The table lists the volume per atom, elastic constant C11 and bulk modulus of 10 crystals of space group I4mm, calculated with PET-OMAD-S in UPET.

\begin{tabular}{lrrr}
\hline
crystal & volume per atom (Å³) & C11 (GPa) & bulk modulus (GPa) \\
\hline
NbW3Si7Ge & 13.8 & 418.76 & 198.3 \\
Zr2NbCN2 & 11.6 & 429.12 & 247.3 \\
SrAgGe3 & 21.4 & 82.04 & 63.0 \\
La2Sc2SiPb & 26.6 & 124.98 & 58.3 \\
Ti2NbCN2 & 9.9 & 494.43 & 268.0 \\
GaMoAs & 14.9 & 302.65 & 157.1 \\
Hf2NbCN2 & 11.4 & 465.52 & 260.8 \\
SrMg2AlIn & 26.1 & 41.99 & 37.6 \\
Zr3Hf3RuN7 & 11.4 & 440.50 & 250.7 \\
SrMg2InSn & 27.3 & 56.17 & 37.8 \\
\hline
\end{tabular}

Ti2NbCN2 has the highest bulk modulus in the set, 268.0 GPa, while SrMg2AlIn has the lowest bulk modulus, 37.6 GPa. Crystals with a higher elastic constant C11 tend to have a higher bulk modulus.

The tendency does not hold for La2Sc2SiPb and SrAgGe3. Although La2Sc2SiPb has a higher elastic constant C11, 124.98 GPa against 82.04 GPa, its bulk modulus of 58.3 GPa is lower than the 63.0 GPa of SrAgGe3. For the 4 crystals that contain nitrogen, the mean bulk modulus is 256.7 GPa, against 92.0 GPa for the rest. Moving one element down its group gives no consistent change in the bulk modulus: Ti2NbCN2 268.0 GPa, Zr2NbCN2 247.3 GPa, Hf2NbCN2 260.8 GPa.